The table below gives the change in volume per atom and distance to the site's neighbours of 10 point defects in crystals that contain aluminium, which I calculated with LDA in VASP.

\begin{tabular}{lrrrr}
\hline
crystal & crystal structure & defect & change in volume (\%) & mean distance to neighbours (Å) \\
\hline
AlCuO2 & P6\_3/mmc & 12.5\% Pb & 8.3 & 2.1976 \\
Mg5Al3 & C2 & 20\% Cd & -1.1 & 3.0029 \\
YSc2AlN4 & Pmmm & C-doped, cell of 32 atoms & 0.7 & 2.1994 \\
NbAl3 & I4/mmm & Zr-doped, cell of 36 atoms & 1.1 & 2.8270 \\
Al3GaO6 & R3 & Zr-doped, cell of 40 atoms & 3.3 & 2.1058 \\
GaAlSb2 & P3m1 & 16.7\% Si & 0.2 & 2.5905 \\
AlInO3 & R32 & 25\% Sn & 1.6 & 2.2046 \\
Al7Pt3 & Im-3m & 7.14\% Ge & 0.3 & 2.5756 \\
Al5AgWMo & P4/mmm & Mg-doped, cell of 32 atoms & -0.2 & 2.7360 \\
AlCu3 & Fm-3m & Co-doped, cell of 32 atoms & -0.6 & 2.4463 \\
\hline
\end{tabular}

Mg5Al3 with 20% Cd has the largest distance to the site's neighbours in the table, at 3.0029 Å, and Zr-doped Al3GaO6 the smallest, at 2.1058 Å. I see a general tendency for the change in volume per atom to decrease as the distance to the site's neighbours increases. Zr-doped NbAl3 goes against this. Its distance to the site's neighbours is larger than that of Co-doped AlCu3 (2.8270 Å against 2.4463 Å), yet its change in volume per atom is larger (1.1 % against -0.6 %).